# Calculated minimum direct gap and volume per atom of crystals that contain magnesium

Listed are 9 crystals that contain magnesium and their minimum direct gap and volume per atom. The calculations used rSCAN and were carried out in GPAW 26.7.0.

\begin{tabular}{lrrr}
\hline
crystal & structure & minimum direct gap (eV) & volume per atom (Å³) \\
\hline
MgSe & wurtzite & 3.30 & 26.268 \\
MgO & wurtzite & 4.23 & 11.757 \\
MgS2 & Pa-3 & 2.88 & 18.933 \\
MgO & P4\_2/mnm & 4.17 & 12.323 \\
MgC2 & I4/mmm & 3.84 & 12.191 \\
MgO & zinc blende & 4.34 & 11.865 \\
MgZnS2 & P3m1 & 3.04 & 21.020 \\
MgZn2Te3 & P3m1 & 1.86 & 30.140 \\
MgTe2 & Pa-3 & 1.41 & 29.615 \\
\hline
\end{tabular}

At one end of the minimum direct gap column stands MgO (zinc blende) with 4.34 eV. At the other end stands MgTe2 with 1.41 eV. As a rule here, the volume per atom is smaller in crystals whose minimum direct gap is larger. MgSe and MgS2 go against this. Although MgSe has the larger minimum direct gap of the two (3.30 eV and 2.88 eV), its volume per atom of 26.268 Å³ is larger than the 18.933 Å³ of MgS2. Of the crystals listed, 3 contain oxygen. Their mean minimum direct gap is 4.25 eV, while the remaining crystals average 2.72 eV.